This table gives the formation energy and minimum direct gap of 8 crystals that contain iodine. The figures were calculated, using rev-vdW-DF2 within VASP.

```
crystal            formation energy (eV/atom)  minimum direct gap (eV)
GeBi2As2I2 (R-3m)                       −0.26                      0.2
Pb2AsI (Amm2)                           −0.20                      0.4
Ga2PI (R3m)                             −0.24                      0.9
SrPbPI (R3m)                            −1.09                      1.6
ZrI4 (P2/c)                             −1.28                      1.8
CdPb2I6 (P3m1)                          −0.91                      2.0
PbI2 (P3m1)                             −0.94                      2.1
Ca3SnI8 (P3m1)                          −1.68                      2.2
```

The highest formation energy in the table belongs to Pb2AsI, at −0.20 eV/atom, and the lowest to Ca3SnI8, at −1.68 eV/atom. As a general trend, a crystal with a higher formation energy tends to have a smaller minimum direct gap. One case running against this is CdPb2I6, whose formation energy (−0.91 eV/atom) exceeds that of SrPbPI (−1.09 eV/atom) while its minimum direct gap (2.0 eV) is larger than that of SrPbPI (1.6 eV).